Below are band gap and ionisation energy for 12 films that contain oxygen. Every value is a calculated result. The calculations used RPBE and were run in GPAW. The structures used here come from a prior relaxation with PBEsol.

```json
[
  {"crystal": "LiTaO3(11-20)", "crystal structure": "R3c", "film": "5.1 Å", "band gap (eV)": 3.83, "ionisation energy (eV)": 6.14},
  {"crystal": "Al2O3(0001)", "crystal structure": "R-3c", "film": "17.4 Å", "band gap (eV)": 4.87, "ionisation energy (eV)": 6.39},
  {"crystal": "SiO2(0001)", "crystal structure": "P3_221", "film": "5.4 Å", "band gap (eV)": 3.70, "ionisation energy (eV)": 7.90},
  {"crystal": "HfTiO4(010)", "crystal structure": "P2_12_12", "film": "5.1 Å", "band gap (eV)": 2.96, "ionisation energy (eV)": 6.60},
  {"crystal": "Al3InO6(100)", "crystal structure": "–", "film": "12 Å, In at the surface", "band gap (eV)": 3.23, "ionisation energy (eV)": 6.34},
  {"crystal": "AgIO4(100)", "crystal structure": "I-42m", "film": "7.8 Å", "band gap (eV)": 0.47, "ionisation energy (eV)": 6.38},
  {"crystal": "ZrSO(001)", "crystal structure": "P2_13", "film": "5.7 Å", "band gap (eV)": 2.31, "ionisation energy (eV)": 5.43},
  {"crystal": "TaNO(100)", "crystal structure": "C2/m", "film": "6.2 Å", "band gap (eV)": 2.29, "ionisation energy (eV)": 7.26},
  {"crystal": "CdO(110)", "crystal structure": "zinc blende", "film": "10.8 Å", "band gap (eV)": 0.50, "ionisation energy (eV)": 5.55},
  {"crystal": "HfO2(001)", "crystal structure": "I4_1/amd", "film": "13.1 Å", "band gap (eV)": 3.66, "ionisation energy (eV)": 5.73},
  {"crystal": "Ta2O5(010)", "crystal structure": "Pmmn", "film": "19.5 Å", "band gap (eV)": 0.78, "ionisation energy (eV)": 5.46},
  {"crystal": "GeSnO4(100)", "crystal structure": "P-42_1m", "film": "6.9 Å", "band gap (eV)": 1.93, "ionisation energy (eV)": 7.88}
]
```

In this table, the band gap and the ionisation energy show no clear relation. Of all crystals in the table, SiO2(0001) has the highest ionisation energy, with 7.90 eV. ZrSO(001) has the lowest, with 5.43 eV.